Calculated formation energy, minimum direct gap and volume per atom for crystals that contain barium

The formation energy, minimum direct gap and volume per atom of 8 crystals that contain barium were computed in SIESTA 5.4.2 at the PBEsol level and are listed here. Of the quantities shown, the mean atomic mass is the one set by the formula alone.

| crystal | formation energy (eV/atom) | mean atomic mass (u) | minimum direct gap (eV) | volume per atom (Å³) |
|---|---|---|---|---|
| BaMg2Sb2 (P-3m1) | −0.8164 | 85.89 | 1.5 | 31.90 |
| Ba2TaBiO6 (R-3) | −2.7027 | 76.06 | 2.5 | 15.67 |
| Ba2TaBiO6 (I4/m) | −2.7428 | 76.06 | 2.7 | 15.68 |
| BaScGeF (P4/nmm) | −1.9551 | 68.48 | 0.6 | 24.59 |
| BaZn2P2 (P-3m1) | −0.6701 | 66.01 | 0.9 | 21.58 |
| BaNa4S2I2 (P4/mmm) | −1.4450 | 60.80 | 2.0 | 33.69 |
| BaO2 (Pnma) | −2.1204 | 56.44 | 3.6 | 16.26 |
| Ba2CaMoO6 (Fm-3m) | −3.0048 | 50.67 | 2.1 | 14.52 |

The formation energy and the volume per atom mostly rise together across the table. BaZn2P2 and BaNa4S2I2 run against this tendency: BaZn2P2 has the higher formation energy (−0.6701 eV/atom against −1.4450 eV/atom), yet its volume per atom is smaller, 21.58 Å³ against 33.69 Å³.

Of the crystals listed, 4 contain oxygen. Their mean volume per atom is 15.53 Å³, while that of the others is 27.94 Å³. At 33.69 Å³, the volume per atom of BaNa4S2I2 is the largest in the set, and at 14.52 Å³, that of Ba2CaMoO6 is the smallest.